## Single layers compared by energy above the bulk and minimum direct gap

Below are the energy above the bulk and minimum direct gap of 8 single layers. Each value comes from an rVV10 calculation carried out in Quantum ESPRESSO.

```json
[
  {"crystal": "Cd2AsPSe6", "energy above the bulk (J/m²)": 0.37, "minimum direct gap (eV)": 1.05},
  {"crystal": "SiP", "energy above the bulk (J/m²)": 0.38, "minimum direct gap (eV)": 2.00},
  {"crystal": "SnO", "energy above the bulk (J/m²)": 0.41, "minimum direct gap (eV)": 2.87},
  {"crystal": "WMoTe4", "energy above the bulk (J/m²)": 0.46, "minimum direct gap (eV)": 1.02},
  {"crystal": "PbO", "energy above the bulk (J/m²)": 0.47, "minimum direct gap (eV)": 2.47},
  {"crystal": "WTe2", "energy above the bulk (J/m²)": 0.48, "minimum direct gap (eV)": 1.01},
  {"crystal": "SnPb3O4", "energy above the bulk (J/m²)": 0.49, "minimum direct gap (eV)": 2.28},
  {"crystal": "GeS", "energy above the bulk (J/m²)": 0.54, "minimum direct gap (eV)": 1.82}
]
```

The highest energy above the bulk belongs to GeS (0.54 J/m²) and the lowest to Cd2AsPSe6 (0.37 J/m²). In this table, the energy above the bulk and the minimum direct gap show no clear relation to each other.